Exercise: outward shift of the neighbours and maximum shift of a host atom of magnesium vacancies

Each row of the table is one of 16 magnesium vacancies. The columns give outward shift of the neighbours and maximum shift of a host atom, calculated with r2SCAN and the program VASP.

```
crystal	crystal structure	defect	mean outward shift of neighbours (Å)	max. shift of a host atom (Å)
Mg2SeS	Cm	Mg vacancy (site 6 of 6), cell of 35 atoms	-0.251	1.20
Mg3Sb2P4	P-43m	Mg vacancy, cell of 35 atoms	0.392	0.92
MgHgTeSe	R3m	Mg vacancy, cell of 27 atoms	-0.015	0.35
MgSn2Se2S	P-3m1	Mg vacancy, cell of 23 atoms	0.172	0.31
Mg3Te2Se	I-4m2	Mg vacancy (next to 4 Te), cell of 29 atoms	-0.248	0.30
Mg14AgSb	P-6m2	Mg vacancy (next to 2 Ag and 10 Mg), cell of 31 atoms	-0.070	0.29
Mg3CdCu8	P-4m2	Mg vacancy (next to 12 Cu and 4 Mg), cell of 23 atoms	-0.021	0.23
Mg3P2	P-3m1	Mg vacancy (6-fold site), cell of 29 atoms	0.130	0.22
MgTiAl2O6	P-3m1	Mg vacancy, cell of 39 atoms	0.164	0.17
MgMnO3	R-3	Mg vacancy, cell of 39 atoms	0.094	0.16
Mg8SiGe3	Pm-3m	Mg vacancy, cell of 23 atoms	0.044	0.14
Mg6ZnCdO8	P2/m	Mg vacancy (site 4 of 4), cell of 31 atoms	0.110	0.13
MgZn2Se3	P3m1	Mg vacancy, cell of 23 atoms	-0.102	0.11
MgO	rock salt	Mg vacancy, cell of 53 atoms	0.106	0.11
MgS	rock salt	Mg vacancy, cell of 53 atoms	0.068	0.07
Mg5ZnS6	C2/m	Mg vacancy (site 1 of 3), cell of 23 atoms	0.042	0.06
```

We look for a trend between the maximum shift of a host atom and the outward shift of the neighbours. This table shows none. Consider only the 5 crystals that contain selenium. Their mean outward shift of the neighbours comes to −0.089 Å. The remaining crystals give a mean of 0.096 Å.